Calculated shear modulus, Poisson's ratio and bulk modulus for crystals that contain scandium

Calculated quantities: shear modulus, Poisson's ratio and bulk modulus. Set: 12 crystals that contain scandium. Method: PET-OMAD-S. Program: UPET.

```json
[
  {"crystal": "Sc3PbS4", "structure": "Pm-3m", "shear modulus (GPa)": 37.9, "Poisson's ratio": 0.3133, "bulk modulus (GPa)": 88.78},
  {"crystal": "ScZnInC2", "structure": "P-4m2", "shear modulus (GPa)": 48.5, "Poisson's ratio": 0.2856, "bulk modulus (GPa)": 96.91},
  {"crystal": "Sc4AlN5", "structure": "R-3m", "shear modulus (GPa)": 154.5, "Poisson's ratio": 0.2029, "bulk modulus (GPa)": 208.61},
  {"crystal": "ScPO4", "structure": "I4_1/amd", "shear modulus (GPa)": 83.7, "Poisson's ratio": 0.2745, "bulk modulus (GPa)": 157.73},
  {"crystal": "ScGaN2", "structure": "P3m1", "shear modulus (GPa)": 59.0, "Poisson's ratio": 0.3312, "bulk modulus (GPa)": 155.05},
  {"crystal": "Sc2InN3", "structure": "P-3m1", "shear modulus (GPa)": 114.7, "Poisson's ratio": 0.2560, "bulk modulus (GPa)": 196.76},
  {"crystal": "Sc3InO", "structure": "Pm-3m", "shear modulus (GPa)": 60.3, "Poisson's ratio": 0.2498, "bulk modulus (GPa)": 100.42},
  {"crystal": "ScInSi2O7", "structure": "C2", "shear modulus (GPa)": 65.1, "Poisson's ratio": 0.3208, "bulk modulus (GPa)": 159.93},
  {"crystal": "ScB2C2", "structure": "P4/mbm", "shear modulus (GPa)": 117.9, "Poisson's ratio": 0.2422, "bulk modulus (GPa)": 189.40},
  {"crystal": "YScCu2", "structure": "P4/mmm", "shear modulus (GPa)": 36.6, "Poisson's ratio": 0.3038, "bulk modulus (GPa)": 81.00},
  {"crystal": "ScSnSe2I", "structure": "I-4m2", "shear modulus (GPa)": 9.6, "Poisson's ratio": 0.3895, "bulk modulus (GPa)": 40.17},
  {"crystal": "ScAlAu2", "structure": "Heusler", "shear modulus (GPa)": 25.8, "Poisson's ratio": 0.3984, "bulk modulus (GPa)": 118.44}
]
```

The data show a tendency for a higher shear modulus to go with a higher bulk modulus. The tendency does not hold for Sc3PbS4 compared with ScAlAu2. Although the shear modulus of Sc3PbS4 is higher (37.9 GPa against 25.8 GPa), its bulk modulus, 88.78 GPa, is lower than the 118.44 GPa of ScAlAu2. The largest value of shear modulus is found for Sc4AlN5, the smallest for ScSnSe2I. The two values are 154.5 GPa and 9.6 GPa. Averaged over the 3 crystals that contain nitrogen, the shear modulus is 109.4 GPa. Averaged over the rest, it is 53.9 GPa.